Summary of bulk modulus, longitudinal speed of sound and density for crystals of four elements

The table below lists the bulk modulus, longitudinal speed of sound and density of 17 crystals of four elements, calculated at the SevenNet-l3i5 level with SevenNet.

| crystal | bulk modulus (GPa) | longitudinal speed of sound (km/s) | density (g/cm³) |
|---|---|---|---|
| Mg2Cd2SeS3 (Cm) | 50.3 | 4.5 | 3.6 |
| BaSrZnP2 (Cmc2_1) | 44.9 | 4.1 | 4.3 |
| Al3InSb2As2 (Pmm2) | 53.4 | 4.3 | 4.3 |
| ScGaSnO5 (P2/m) | 136.2 | 6.6 | 5.0 |
| MgCd2Hg3S6 (P3m1) | 50.0 | 3.6 | 5.5 |
| Ba6SiGeO10 (I-42m) | 68.3 | 4.5 | 5.6 |
| La2YAg3O6 (C2/m) | 97.7 | 4.8 | 5.8 |
| GaInFeO4 (R3m) | 132.7 | 5.6 | 5.8 |
| ZnCdHg2S4 (Amm2) | 52.7 | 3.5 | 5.9 |
| Na3Ga2Tl3N6 (P-6) | 56.7 | 3.7 | 6.6 |
| CrCo2WO8 (P2) | 212.1 | 6.8 | 6.8 |
| Ca2Ir2SO5 (Cm) | 124.4 | 5.1 | 7.6 |
| TaAg2SbO6 (R-3) | 177.7 | 5.8 | 8.3 |
| CoNiCuGe2 (Pm) | 152.5 | 5.1 | 8.3 |
| TiTa2V2C5 (I4/mmm) | 309.3 | 7.6 | 9.2 |
| ZnNiAgPd (Cm) | 128.5 | 4.3 | 9.6 |
| Pd2PtIrSi4 (Pm) | 163.9 | 4.7 | 9.8 |

The highest density belongs to Pd2PtIrSi4 (9.8 g/cm³) and the lowest to Mg2Cd2SeS3 (3.6 g/cm³). On the whole, crystals with a higher density also have a higher bulk modulus.

This does not hold for every pair. Na3Ga2Tl3N6 has the higher density (6.6 g/cm³ against 5.0 g/cm³ for ScGaSnO5), yet its bulk modulus is lower: 56.7 GPa against 136.2 GPa. Splitting the table, the 3 crystals that contain cadmium give a mean density of 5.0 g/cm³ and the others 6.9 g/cm³.